Computed formation energy, density and mean nearest-neighbour distance for crystals that contain yttrium

The formation energy, density and mean nearest-neighbour distance shown here for 9 crystals that contain yttrium were not measured but calculated, with PET-MAD-S 1.6 as implemented in UPET.

| crystal | structure | formation energy (eV/atom) | density (g/cm³) | mean nearest-neighbour distance (Å) |
|---|---|---|---|---|
| Y6Tl2SiC | Fm-3m | -0.49 | 6.1 | 2.6954 |
| Y2Sc2InN5 | Immm | -1.64 | 5.8 | 2.3045 |
| Y2CuAuSb4 | P-4m2 | -0.70 | 8.1 | 2.9419 |
| NaYAu5Ir5 | Cmm2 | 0.00 | 15.3 | 2.6926 |
| Y2GaInN4 | I-4m2 | -0.96 | 6.7 | 2.1828 |
| Y2AlGaN4 | Pmm2 | -1.27 | 5.0 | 2.0263 |
| Y3InN4 | C2/m | -1.50 | 6.4 | 2.4072 |
| Y3Al3Ga2N8 | P3m1 | -1.23 | 4.6 | 1.9777 |
| Lu3YMg2 | C2 | 0.05 | 6.7 | 3.2934 |

The highest density in the table was found for NaYAu5Ir5 (15.3 g/cm³), the lowest for Y3Al3Ga2N8 (4.6 g/cm³). Crystals with a larger mean nearest-neighbour distance generally also had a higher density. An exception to this tendency was Y6Tl2SiC: its mean nearest-neighbour distance was larger than that of Y2GaInN4 (2.6954 Å against 2.1828 Å), yet its density was lower (6.1 g/cm³ against 6.7 g/cm³). For Y6Tl2SiC and NaYAu5Ir5, the mean nearest-neighbour distance nearly coincided (2.6954 Å against 2.6926 Å), but the density did not (6.1 g/cm³ against 15.3 g/cm³). Averaged over the 5 crystals that contain nitrogen, the density was 5.7 g/cm³, compared with 9.1 g/cm³ for the remaining crystals.